# Comparing gap between filled and empty levels and maximum atomic spin moment among point defects in crystals that contain carbon

We begin with a table of 10 point defects in crystals that contain carbon. It shows the gap between filled and empty levels and maximum atomic spin moment of each crystal, calculated in Quantum ESPRESSO with PBE. All structures had been relaxed beforehand, using PBEsol.

| crystal | crystal structure | defect | gap between filled and empty levels (eV) | max. spin moment of an atom (μB) |
|---|---|---|---|---|
| CO2 | Ima2 | 12.5% P | 1.208 | 0.28 |
| CsCSN | Pnma | 25% B | 0.021 | 0.25 |
| SiC | wurtzite | H interstitial, cell of 49 atoms | 0.327 | 0.38 |
| ZrSiC2 | P6_3mc | 25% Sc, +1% biaxial strain in the (0001) plane | 0.000 | 0.35 |
| Si2CO6 | C2 | N-doped, cell of 54 atoms | 1.060 | 0.20 |
| TiSiC2 | P3m1 | Ta-doped, cell of 36 atoms | 0.000 | 0.08 |
| GeSiC2 | R3m | C interstitial, cell of 29 atoms | 0.000 | 0.24 |
| BC2N | Pmm2 | N-on-B antisite, cell of 32 atoms | 0.000 | 0.53 |
| C | – | P-doped, sheet, cell of 32 atoms | 0.196 | 0.06 |
| BaCSNCl | P2_1/m | 25% As | 0.647 | 0.20 |

Knowing the maximum atomic spin moment of a crystal in this table does not allow a reliable guess at its gap between filled and empty levels.